For this exercise we took 12 point defects in crystals that contain strontium and calculated their change in volume per atom and distance to the site's neighbours with PBEsol, using GPAW 26.7.0. The results are in the table.

```
crystal     crystal structure                      defect  change in volume (%)  mean distance to neighbours (Å)
Sr                        bcc                    12.5% Cs                 6.566                             4.13
SrAl2             cubic Laves                      25% Ba                 1.794                             3.48
SrGa2Te4                 Cccm                    16.7% La                −0.878                             3.34
SrB6                    Pm-3m   K-doped, cell of 56 atoms                 0.230                             3.08
Sr2Sc2As2C              P-6m2  Ag-doped, cell of 28 atoms                −3.787                             2.82
SrZn13                  Fm-3c  Au-doped, cell of 28 atoms                 1.725                             2.67
SrGaGeH                  P3m1  Bi-doped, cell of 36 atoms                 0.436                             2.54
SrGa2As2                 P2/m                    6.25% Zn                −0.254                             2.48
Sr2Al2GaGe               Pmm2  Zn-doped, cell of 24 atoms                −0.025                             2.47
SrCuP                P6_3/mmc  As-doped, cell of 24 atoms                 0.997                             2.44
Sr2SbF                 P4/mmm                     12.5% O                −0.289                             2.41
SrTi2PbO6                P4mm                    8.33% Cl                10.193                             2.38
```

Of all the crystals, SrTi2PbO6 with 8.33% Cl had the largest change in volume per atom (10.193 %), while Ag-doped Sr2Sc2As2C had the smallest (−3.787 %). In this set of crystals, the change in volume per atom told us little about the distance to the site's neighbours. We saw no clear pattern between them.